**Table of electron affinity, band gap and ionisation energy for films with (010) faces that contain fluorine**

The table below lists electron affinity, band gap and ionisation energy for 13 films with (010) faces that contain fluorine, all calculated with HSE06@PBE in GPAW. All structures were first relaxed with PBEsol.

```
crystal,crystal structure,film,electron affinity (eV),band gap (eV),ionisation energy (eV)
CaF2(010),Pnma,8.9 Å,0.944,8.543,9.5
SrF2(010),Pnma,5.7 Å,1.051,8.120,9.2
CaPbF4(010),P2_1/m,5.6 Å,1.391,5.985,7.4
BiF3(010),Pnma,7.2 Å,3.528,5.893,9.4
PbF2(010),Pnma,3.9 Å,1.978,5.888,7.9
BaSrI2F2(010),P2_1/m,4.6 Å,1.614,5.382,7.0
Zr3Si3Br2N6F4(010),–,"7 Å, Br at the surface",2.337,4.291,6.6
Zr3Si3N6Cl2F4(010),–,"7 Å, Cl at the surface",2.473,4.265,6.7
ZrSiN2F2(010),Fdd2,9.8 Å,2.726,4.229,7.0
Zr3Si3H2N6F4(010),–,"7 Å, H at the surface",2.426,3.964,6.4
CaHgF4(010),Cmmm,11.1 Å,4.713,3.823,8.5
Si3GeF(010),–,"13 Å, H-capped, F at the surface",6.105,1.061,7.2
Si2Ge2F(010),–,"13 Å, H-capped, F at the surface",6.098,0.907,7.0
```

The band gap ranges from 0.907 eV for Si2Ge2F(010) to 8.543 eV for CaF2(010). Crystals with a larger band gap tend to have a smaller electron affinity.

Compared with Zr3Si3Br2N6F4(010), BiF3(010) has a larger band gap, 5.893 eV against 4.291 eV. Even so, its electron affinity of 3.528 eV is larger than that of Zr3Si3Br2N6F4(010), 2.337 eV. Close in band gap at 5.985 eV and 5.893 eV, CaPbF4(010) and BiF3(010) stand well apart in electron affinity, at 1.391 eV and 3.528 eV.